## Crystals that contain vanadium: volume per atom and maximum atomic spin moment

For 12 crystals that contain vanadium, the volume per atom and maximum atomic spin moment given here were computed with PBE, using VASP. The mean atomic mass needs no calculation of this kind, since it is fixed by the formula of each crystal.

```
crystal               volume per atom (Å³)  max. spin moment of an atom (μB)  mean atomic mass (u)
La3VIn4 (Cmcm)                       28.85                               2.7                115.87
Cs4V2Ga7 (R-3m)                      30.88                               2.6                 86.28
V3Mn2CoC (Fd-3m)                     11.38                               1.9                 47.66
NaLiVO2 (Cm)                         12.50                               1.8                 22.57
V3Fe2CoSn3 (P-62c)                   15.62                               1.7                 75.51
VGa4Co2Ni13 (P4/mmm)                 11.37                               1.3                 60.54
Ti2V3Ga3 (P6_3/mcm)                  15.21                               0.3                 57.22
V4CoAs (P4/mcc)                      13.48                               0.0                 56.27
Ba3V3Tl2 (P6_3/mmc)                  32.00                               0.0                121.70
V3Fe2Ir (Pmma)                       12.51                               0.0                 76.12
Hf3V2Ga6 (Pmmn)                      16.87                               0.0                 95.97
VCrCoC2 (Pnnm)                        8.72                               0.0                 37.18
```

Whatever the volume per atom, the maximum atomic spin moment varies without any evident dependence on it in this set. Although NaLiVO2 and V3Fe2Ir are almost equal in volume per atom (12.50 Å³ and 12.51 Å³), they differ markedly in maximum atomic spin moment (1.8 μB and 0.0 μB). PBE usually gives volumes slightly larger than measured, and so densities slightly too low.